**Calculated density and effective electron mass of crystals that contain yttrium**

Each row of the table corresponds to one of 7 crystals that contain yttrium and gives its density and effective electron mass. The values were calculated with LDA using VASP.

```
crystal           density (g/cm³)  electron mass (mₑ)
YScAlInO6 (R3)               5.41                 0.5
LaYSc2O6 (P-3m1)             5.01                 0.9
YGa5N6 (P3m1)                6.00                 0.2
YAuS2O8 (Amm2)               4.86                 0.5
YGaInN3 (Cm)                 6.11                 0.3
Y3Al5N8 (Cmm2)               5.07                 0.4
La2YScO6 (Cm)                6.18                 1.6
```

Of all entries, La2YScO6 has the highest density, at 6.18 g/cm³, while YAuS2O8 has the lowest density, at 4.86 g/cm³. There is no evident connection between the density and the effective electron mass of the crystals listed here.